The table lists maximum gap near the Fermi level, distance to the site's neighbours and change in volume per atom for 8 point defects in crystals that contain indium, calculated with r2SCANh in the unnamed plane-wave code.

| crystal | crystal structure | defect | max. gap near the Fermi level (eV) | mean distance to neighbours (Å) | change in volume (%) |
|---|---|---|---|---|---|
| CrIn2TeO8 | Cmmm | N-doped, cell of 24 atoms | 1.651 | 1.65 | 0.6 |
| MgInAg2F7 | Imma | Tl-doped, cell of 44 atoms | 2.539 | 2.16 | 0.7 |
| InAs | zinc blende | 12.5% B | 0.272 | 2.24 | −7.7 |
| GaInTe2 | I4/mcm | 6.25% S | 0.420 | 2.30 | −1.1 |
| InN | wurtzite | Na-doped, cell of 48 atoms | 0.423 | 2.35 | 0.8 |
| ZnIn2SnAs4 | I-42m | P-doped, cell of 32 atoms | 0.719 | 2.52 | −0.7 |
| InCuSe2 | I-42d | Sc-doped, cell of 32 atoms | 0.957 | 2.58 | −0.1 |
| In3AgP2Se2 | P-4m2 | Tl-doped, cell of 32 atoms | 0.894 | 2.60 | 0.4 |

The table gives no clear connection between maximum gap near the Fermi level and distance to the site's neighbours.